We report the shear modulus and elastic constant C13 of 12 crystals that contain mercury, calculated at the Stillinger-Weber level with LAMMPS.

| crystal | shear modulus (GPa) | C13 (GPa) |
|---|---|---|
| Hg8Te4SeS3 (P3m1) | 16 | 37.47 |
| Zn3HgTe3Se (R3m) | 20 | 39.05 |
| Cd4HgTe3Se2 (R3m) | 22 | 29.44 |
| ZnHgSe2 (R3m) | 22 | 38.57 |
| Hg6SeS5 (P3m1) | 23 | 46.57 |
| Hg8SeS7 (P3m1) | 23 | 47.14 |
| Cd5HgTeSe5 (P3m1) | 26 | 30.73 |
| Zn5Hg2SeS6 (R3m) | 26 | 62.16 |
| Zn3HgTe2SeS (P3m1) | 27 | 51.22 |
| Zn2HgS3 (P3m1) | 27 | 63.39 |
| Cd3Hg4Se3S4 (R3m) | 27 | 38.08 |
| Cd4HgS5 (P3m1) | 38 | 34.14 |

Elastic constants C13 range from 29.44 GPa for Cd4HgTe3Se2 to 63.39 GPa for Zn2HgS3. The tabulated values show no consistent link between shear modulus and elastic constant C13. A mean elastic constant C13 of 33.10 GPa is found for the 4 crystals that contain cadmium. The remaining crystals average 48.20 GPa.